## Mean nearest-neighbour distance and density in crystals that contain phosphorus

Listed here are 9 crystals that contain phosphorus with their mean nearest-neighbour distance and density, as calculated with PBEsol in Quantum ESPRESSO 7.5. I did not calculate the mean atomic mass: it follows from the formula alone.

| crystal | structure | mean atomic mass (u) | mean nearest-neighbour distance (Å) | density (g/cm³) |
|---|---|---|---|---|
| PC2N | P222_1 | 17.25 | 1.624 | 3.81 |
| GaBP2 | P3m1 | 35.62 | 2.075 | 3.80 |
| CdP2 | Pna2_1 | 58.12 | 2.291 | 4.22 |
| GaAlP2 | Pmn2_1 | 39.66 | 2.358 | 3.25 |
| NbP | NiAs type | 61.94 | 2.514 | 6.54 |
| ZrP2 | P6/mmm | 51.06 | 2.521 | 5.33 |
| Nb6AsP5 | Imm2 | 65.60 | 2.524 | 6.89 |
| Al3In5Sb6AsP | Pm | 93.22 | 2.621 | 5.10 |
| BaPd2SbP | P4mm | 100.58 | 2.676 | 7.42 |

- I find the largest mean nearest-neighbour distance for BaPd2SbP and the smallest for PC2N, at 2.676 Å and 1.624 Å respectively.
- On the whole, the mean nearest-neighbour distance is larger where the mean atomic mass is higher.
- The tendency does not hold for CdP2 and GaAlP2: with 58.12 u the mean atomic mass of CdP2 is higher than the 39.66 u of GaAlP2, while the mean nearest-neighbour distance of CdP2, 2.291 Å, is smaller than that of GaAlP2, 2.358 Å.